Here are 11 indium vacancies with their defect formation energy and maximum atomic spin moment. None of these numbers were measured. They come from PBE calculations run in VASP 6.6.1.

\begin{tabular}{lrrrr}
\hline
crystal & crystal structure & defect & defect formation energy (eV) & max. spin moment of an atom (μB) \\
\hline
GaInSb2 & P-4m2 & In vacancy, cell of 31 atoms & 2.154 & 0.06 \\
GaInTe2 & – & In vacancy (site 2 of 2), sheet, cell of 35 atoms & 2.308 & 0.14 \\
In4AsPO10 & P1 & In vacancy (site 4 of 4), cell of 31 atoms & 4.760 & 0.16 \\
GaInCu2O4 & P-3m1 & In vacancy, cell of 31 atoms & 5.226 & 0.22 \\
InCuO2 & R-3m & In vacancy, cell of 27 atoms & 5.213 & 0.26 \\
AlIn3P3N & Amm2 & In vacancy (next to 1 N), cell of 31 atoms & 3.925 & 0.33 \\
AlInCdO4 & R3m & In vacancy, cell of 27 atoms & 7.942 & 0.37 \\
InAlN2 & Cm & In vacancy (site 3 of 3), cell of 35 atoms & 5.429 & 0.48 \\
AlIn5N6 & P3m1 & In vacancy (site 1 of 5), cell of 35 atoms & 5.929 & 0.49 \\
Al3GaIn2N6 & P3m1 & In vacancy (site 2 of 2), cell of 35 atoms & 5.106 & 0.50 \\
InHO2 & Pmn2\_1 & In vacancy, cell of 31 atoms & 8.867 & 0.56 \\
\hline
\end{tabular}

The maximum atomic spin moment ranges from 0.06 μB for the In vacancy in GaInSb2 up to 0.56 μB for the In vacancy in InHO2. As a rule, the defect formation energy goes up with the maximum atomic spin moment. It is a tendency, not a law. Not every crystal fits. The In vacancy in Al3GaIn2N6 has a larger maximum atomic spin moment than the In vacancy in AlInCdO4, 0.50 μB against 0.37 μB. Yet its defect formation energy is lower, 5.106 eV against 7.942 eV. The 5 crystals that contain aluminium have a mean maximum atomic spin moment of 0.43 μB. The others average 0.23 μB. The defects are neutral. Their energies are for atoms exchanged with the pure elements.